Calculations with LDA in SIESTA 5.4.2 give the band gaps of 7 crystals of space group Cmm2, collected in the table below. The atoms sit where a prior relaxation with r2SCAN placed them. Mean atomic mass comes straight from the formula rather than from the calculations.

\begin{tabular}{lrr}
\hline
crystal & band gap (eV) & mean atomic mass (u) \\
\hline
TiTa3Mo4 & 0.000 & 121.81 \\
TaCu3Se2S2 & 1.707 & 74.21 \\
Hf2NbIrO8 & 0.332 & 64.17 \\
Si5Sn3 & 0.000 & 62.07 \\
Si5Ge3 & 0.358 & 44.79 \\
Zr2SiGeO8 & 2.300 & 34.26 \\
Si5C3 & 0.000 & 22.06 \\
\hline
\end{tabular}

Set side by side, the band gaps and mean atomic masses in the table do not follow each other in any obvious way.

Measured band gaps are usually larger than those calculated with LDA.